Films with (110) faces: calculated surface energy and mean nearest-neighbour distance

We calculated the surface energy and mean nearest-neighbour distance of 10 films with (110) faces with MACE-MPA-0 as implemented in MACE, and the table that follows reports the values obtained.

```
crystal,crystal structure,film,surface energy (J/m²),mean nearest-neighbour distance (Å)
Mo(110),bcc,8.9 Å,2.755,2.67
Ta(110),bcc,13.9 Å,2.206,2.83
Fe2CoNi(110),P4/mmm,8.1 Å,2.172,2.42
MnAl2Mo3(110),P4mm,6.6 Å,2.164,2.58
Mn2AlCo(110),F-43m,4.0 Å,1.927,2.45
InN(110),rock salt,9.8 Å,1.456,2.29
NiPdSi2(110),Pmc2_1,8.8 Å,1.307,2.32
Al2Pt(110),antifluorite,12.5 Å,1.145,2.53
SrSi2(110),I4_1/amd,4.7 Å,0.692,2.62
InAu3Sb2(110),I4/mmm,11.2 Å,0.293,2.81
```

The mean nearest-neighbour distance spans a range from 2.29 Å for InN(110) up to 2.83 Å for Ta(110). Sorting the crystals by surface energy does not bring their mean nearest-neighbour distance into any recognizable order.